Using VASP and PBE, we calculated the density of states near the Fermi level, volume per atom and formation energy for 7 crystals of space group I4/m that contain nitrogen, and the table shows the results. Calculated with PBE, crystals usually end up a bit larger than measured, and so a bit less dense.

| crystal | DOS within 0.2 eV of the Fermi level (states/eV per atom) | volume per atom (Å³) | formation energy (eV/atom) |
|---|---|---|---|
| Sb4N5 | 0.27 | 15.4 | 0.844 |
| Ta4N5 | 0.18 | 11.3 | -1.100 |
| HfNb4N5 | 0.32 | 11.0 | -1.214 |
| Ti4NbN5 | 0.40 | 9.8 | -1.597 |
| Hf5CN4 | 0.29 | 11.8 | -1.648 |
| ZrTi4N5 | 0.43 | 10.2 | -1.702 |
| ScHf4N5 | 0.27 | 11.6 | -1.830 |

There is a clear tendency here for a higher density of states near the Fermi level to come with a smaller volume per atom. Hf5CN4 and Ta4N5 go against this trend. Hf5CN4 has the higher density of states near the Fermi level (0.29 states/eV per atom against 0.18 states/eV per atom), yet its volume per atom is larger, at 11.8 Å³ against 11.3 Å³. No crystal in the table exceeds the volume per atom of Sb4N5, at 15.4 Å³, and none falls below that of Ti4NbN5, at 9.8 Å³.